Table of calculated gap between filled and empty levels, maximum shift of a host atom and outward shift of the neighbours for point defects in crystals that contain cadmium

We calculated the gap between filled and empty levels, maximum shift of a host atom and outward shift of the neighbours of 10 point defects in crystals that contain cadmium using r2SCAN as implemented in VASP, and the results are collected in the following table.

```
crystal     crystal structure                                             defect  gap between filled and empty levels (eV)  max. shift of a host atom (Å)  mean outward shift of neighbours (Å)
Cd6SeS5                    Cm          S vacancy (site 2 of 5), cell of 35 atoms                                     1.935                            0.7                                −0.243
MgZn3CdSe5               Imm2         Se vacancy (site 2 of 5), cell of 29 atoms                                     1.795                            0.9                                −0.197
ZnCd2SeS2               I-4m2                       Se vacancy, cell of 29 atoms                                     1.458                            0.5                                −0.503
Cd5Se2S3                  R3m         Se vacancy (site 2 of 2), cell of 29 atoms                                     1.422                            0.6                                −0.351
ZnCd3Se4                P-43m                Zn-on-Cd antisite, cell of 32 atoms                                     1.161                            0.2                                −0.162
Cd2TeSe                  C222  Te-on-Se antisite (site 2 of 2), cell of 24 atoms                                     1.047                            0.1                                 0.127
ZnCd2HgTe4               P3m1                Cd-on-Zn antisite, cell of 32 atoms                                     0.648                            0.1                                 0.127
Ga2CdO4                spinel                       Cd vacancy, cell of 27 atoms                                     0.257                            0.1                                 0.045
HgCdTe2                  P3m1                       Cd vacancy, cell of 35 atoms                                     0.000                            0.3                                −0.251
MgCdHgTe3                Imm2                       Hg vacancy, cell of 29 atoms                                     0.000                            0.3                                −0.248
```

The gap between filled and empty levels and the maximum shift of a host atom tend to increase together, so that crystals whose gap between filled and empty levels is larger mostly show a larger maximum shift of a host atom. This trend does not hold for every pair, however. Of the Te-on-Se antisite in Cd2TeSe and the Cd vacancy in HgCdTe2, the Te-on-Se antisite in Cd2TeSe has the larger gap between filled and empty levels (1.047 eV against 0.000 eV), yet its maximum shift of a host atom (0.1 Å) is smaller than that of the Cd vacancy in HgCdTe2 (0.3 Å).

An additional exception appears for the Cd-on-Zn antisite in ZnCd2HgTe4 and the Hg vacancy in MgCdHgTe3, where the larger gap between filled and empty levels belongs to the Cd-on-Zn antisite in ZnCd2HgTe4 (0.648 eV, as opposed to 0.000 eV) even though the maximum shift of a host atom of the Cd-on-Zn antisite in ZnCd2HgTe4 is smaller (0.1 Å compared with 0.3 Å). For the 6 crystals that contain selenium, the mean gap between filled and empty levels amounts to 1.470 eV, whereas the other crystals have a mean of 0.226 eV.